**Calculated ionisation energy and electron affinity for films that contain nitrogen**

The table holds the ionisation energy and electron affinity of 11 films that contain nitrogen. All values are my own calculations with PBE, run in VASP 6.6.1. The geometries come from an earlier relaxation with PBEsol.

| crystal | crystal structure | film | ionisation energy (eV) | electron affinity (eV) |
|---|---|---|---|---|
| B2PN(11-20) | P3m1 | 4.3 Å | 5.36 | 5.2 |
| SiGeSnN4(100) | P2_1/m | 14.2 Å | 4.97 | 4.9 |
| GaInSbN(11-20) | R3m | 7.7 Å | 4.43 | 4.3 |
| AlBPN(010) | Cm | 7.7 Å | 4.49 | 4.1 |
| Al2PN(11-20) | R3m | 10.3 Å | 4.88 | 4.1 |
| Si3N4(0001) | – | 7 Å, N at the surface | 5.77 | 3.8 |
| ScInN2(110) | P4/mmm | 9.1 Å | 3.78 | 3.6 |
| Sc2In3N5(110) | – | 8 Å, Sc at the surface | 3.59 | 3.5 |
| MgGeN2(100) | Pna2_1 | 8.2 Å | 4.83 | 3.5 |
| ScGaN2(11-20) | R3m | 8.3 Å | 4.22 | 2.7 |
| BaHfN2(11-20) | R3m | 7.3 Å | 2.93 | 2.4 |

I see the electron affinity and the ionisation energy rising together in most cases: a crystal with a larger electron affinity usually has a higher ionisation energy. An exception I find is GaInSbN(11-20), whose electron affinity (4.3 eV) is larger than that of Si3N4(0001) (3.8 eV) while its ionisation energy (4.43 eV) is lower than that of Si3N4(0001) (5.77 eV). The electron affinity ranges from 2.4 eV for BaHfN2(11-20) to 5.2 eV for B2PN(11-20).